Values for transverse speed of sound and basal-plane lattice thermal conductivity at 300 K of 7 crystals of space group R3m come from PBEsol calculations run in VASP. The mean atomic mass needs no calculation, just the formula.

| crystal | transverse speed of sound (km/s) | mean atomic mass (u) | basal-plane lattice thermal conductivity at 300 K (W/(m K)) |
|---|---|---|---|
| AlGaB2N4 | 5.611 | 21.79 | 34.59 |
| Al3In2As2P3 | 3.058 | 55.34 | 22.75 |
| MgZnSeS | 2.448 | 50.18 | 15.23 |
| In5As3P2 | 2.322 | 86.08 | 22.72 |
| AlGaIn2Sb4 | 2.111 | 101.67 | 11.60 |
| AlIn4Sb5 | 2.000 | 109.51 | 10.49 |
| Mg2Cd2HgTe5 | 1.544 | 111.20 | 2.74 |

- The transverse speed of sound and the mean atomic mass tend to move in opposite directions: higher transverse speed of sound, lower mean atomic mass.
- Compare Al3In2As2P3 and MgZnSeS: the transverse speed of sound of Al3In2As2P3 is higher (3.058 km/s against 2.448 km/s), while its mean atomic mass is higher (55.34 u against 50.18 u).
- At 5.611 km/s, the transverse speed of sound of AlGaB2N4 is the highest here. The transverse speed of sound of Mg2Cd2HgTe5, 1.544 km/s, is the lowest.